Each of the 16 crystals of space group Cm in this table has its Poisson's ratio, longitudinal speed of sound and bulk modulus given, calculated with SevenNet-0 in SevenNet.

```
crystal        Poisson's ratio  longitudinal speed of sound (km/s)  bulk modulus (GPa)
AlGaInSb3                0.346                                3.47                40.8
GaIn4Sb2As3              0.337                                3.41                41.9
In3SbAsP                 0.341                                3.46                41.9
Cd3Pb3Te3SeS2            0.352                                2.95                44.2
Cd3Pb3Te3Se2S            0.353                                2.96                45.3
AlGaInAs3                0.309                                4.23                53.3
ZnCd4HgS6                0.367                                3.90                54.3
Si4Ge5Sn                 0.334                                4.76                64.7
AlGa7SbP7                0.318                                5.18                70.5
AsP2N5                   0.184                                7.10               101.4
Ga2SiGeO7                0.316                                6.55               127.1
TaV2MoO8                 0.383                                5.71               127.9
LuGa3O6                  0.334                                5.64               140.3
Y3Sc2GaN6                0.289                                7.09               164.2
NbSi7C8                  0.282                                9.45               194.9
ZrHf4W3C8                0.338                                5.60               269.8
```

The Poisson's ratio ranges from 0.184 for AsP2N5 up to 0.383 for TaV2MoO8. Crystals with a higher Poisson's ratio mostly have a lower longitudinal speed of sound.

GaIn4Sb2As3 and TaV2MoO8 are one counterexample. The Poisson's ratio of TaV2MoO8 (0.383) is higher than that of GaIn4Sb2As3 (0.337), but the longitudinal speed of sound of TaV2MoO8 (5.71 km/s) is higher than that of GaIn4Sb2As3 (3.41 km/s). A further exception is LuGa3O6 compared with AlGaInAs3. By Poisson's ratio, LuGa3O6 comes out ahead with 0.334 against 0.309. Its longitudinal speed of sound is nonetheless higher, 5.64 km/s against 4.23 km/s. Mean Poisson's ratio: 0.281 for the 3 crystals that contain phosphorus, 0.334 for all others.